### Minimum direct gaps of crystals that contain lithium

Below are the minimum direct gaps of 16 crystals that contain lithium. None of these numbers are measured. They come from r2SCAN calculations done in VASP 6.6.1. For the structures themselves, a relaxation with PBEsol was done first, and these calculations start from it. The mean atomic mass column comes from the chemical formula alone, not from the calculations.

| crystal | structure | mean atomic mass (u) | minimum direct gap (eV) |
|---|---|---|---|
| LiPbBO4 | I-4 | 41 | 2.075 |
| Li5AsO | F-43m | 18 | 0.985 |
| BaLi4N2 | I4_1/amd | 28 | 1.370 |
| LiIn2AgTe4 | I-4 | 107 | 1.302 |
| Li2CuAgS2 | P-6m2 | 42 | 0.684 |
| NaLi4F5 | I4/mmm | 15 | 9.008 |
| LiMg4As3 | P-6m2 | 41 | 0.269 |
| LiZr2BiO6 | C2/m | 49 | 3.118 |
| KLi2CuS2 | P-6m2 | 30 | 0.582 |
| LiSnBO4 | I-4 | 29 | 3.686 |
| Li2La2Ti3O10 | I4/mmm | 35 | 2.698 |
| LiV2HO6 | R3 | 21 | 2.539 |
| NaLiS2 | C2/m | 24 | 2.071 |
| Li5AgCl6 | P-3m1 | 30 | 4.151 |
| Na2Li2SeO | R3m | 26 | 2.318 |
| LiBiF6 | R-3 | 41 | 3.433 |

The largest minimum direct gap in the table belongs to NaLi4F5 (9.008 eV), and the smallest to LiMg4As3 (0.269 eV). For these crystals, knowing the mean atomic mass does not help much in guessing the minimum direct gap. Splitting the table helps here: the 3 crystals that contain sodium average 4.466 eV in minimum direct gap, the others 2.069 eV. Calculations of this kind do not tell us whether all of these crystals can actually be made, and some of them exist only on paper.